The table lists density of states near the Fermi level and defect formation energy for 6 point defects in crystals that contain tin, calculated with rev-vdW-DF2 in CP2K.

```
crystal	crystal structure	defect	DOS within 0.4 eV of the Fermi level (states/eV per atom)	defect formation energy (eV)
Sn2TeSe2S	Pm	S vacancy, cell of 23 atoms	0.36	1.07
NbW2SnS8	P-6m2	S vacancy (site 1 of 4), cell of 35 atoms	0.32	4.10
GeSn	P3m1	Sn vacancy (site 2 of 4), cell of 31 atoms	0.32	1.70
ReMoSn2S8	Pmm2	Re-on-Sn antisite (site 1 of 2), cell of 24 atoms	0.30	-0.83
SiGeSn2	P3m1	Si-on-Sn antisite (next to 3 Ge and 1 Si), cell of 32 atoms	0.16	0.11
Si5Ge2SnC4	Cm	Si interstitial, cell of 25 atoms	0.15	3.26
```

The S vacancy in NbW2SnS8 has the highest defect formation energy in the table, 4.10 eV. The lowest defect formation energy, -0.83 eV, belongs to the Re-on-Sn antisite in ReMoSn2S8. Across these crystals, the defect formation energy gives no clear indication of the density of states near the Fermi level. The defects carry no charge, and atoms added or removed are taken from or given to the pure elements.